The table reports formation energy, band gap and mean nearest-neighbour distance for 7 crystals that contain chlorine. These values were not measured but calculated, with PBE+D2 in Quantum ESPRESSO. No calculation is required for the mean atomic mass, which is determined by the formula.

| crystal | formation energy (eV/atom) | band gap (eV) | mean nearest-neighbour distance (Å) | mean atomic mass (u) |
|---|---|---|---|---|
| SrCl2 (fluorite) | -2.6339 | 5.2 | 3.052 | 52.84 |
| NaCl (rock salt) | -2.0227 | 5.1 | 2.829 | 29.22 |
| NaCl (P6_3/mmc) | -1.9338 | 4.7 | 2.770 | 29.22 |
| MnCl2 (fluorite) | -0.8340 | 1.9 | 2.747 | 41.95 |
| MnCl2 (CdI2 type) | -1.1467 | 1.7 | 2.531 | 41.95 |
| MnCl2 (R-3m) | -1.1468 | 1.6 | 2.531 | 41.95 |
| KSr2AsCl2 (P-6m2) | -1.7834 | 0.6 | 3.127 | 60.03 |

Across the table, a higher formation energy mostly coincides with a smaller mean nearest-neighbour distance. An exception to this tendency is provided by KSr2AsCl2 and NaCl (rock salt): KSr2AsCl2 has the higher formation energy of the two (-1.7834 eV/atom against -2.0227 eV/atom), yet its mean nearest-neighbour distance (3.127 Å) is larger than that of NaCl (rock salt) (2.829 Å).